Drude plasma energy, net spin moment per atom and product of resistivity and mean free path of crystals of two elements

The table lists the Drude plasma energy, net spin moment per atom and product of resistivity and mean free path of 8 crystals of two elements, calculated with PBE in VASP.

```
crystal  structure  Drude plasma energy (eV)  net moment per atom (μB)  resistivity × mean free path (×10⁻¹⁶ Ω m²)
Co3Ir         Imm2                      4.93                      1.31                                         7.7
MnS      rock salt                      5.22                      2.23                                        10.7
ZrV      CsCl type                      5.33                      1.11                                         7.6
FeMo        P4/nmm                      5.33                      1.05                                         7.7
Co3B         P-3m1                      5.60                      0.75                                         6.1
NiAu        P4/mmm                      5.61                      0.17                                         6.9
Co3Cu         R-3m                      6.20                      1.21                                         6.5
NiPt        P4/nmm                      6.30                      0.47                                         6.1
```

Among these crystals, the net spin moment per atom is largest for MnS and smallest for NiAu, at 2.23 μB and 0.17 μB respectively. The Drude plasma energy and the net spin moment per atom broadly move in opposite directions: where the Drude plasma energy is higher, the net spin moment per atom is mostly smaller. The trend does not hold everywhere. Compared with FeMo, Co3Cu has a higher Drude plasma energy (6.20 eV against 5.33 eV), but its net spin moment per atom is larger (1.21 μB against 1.05 μB).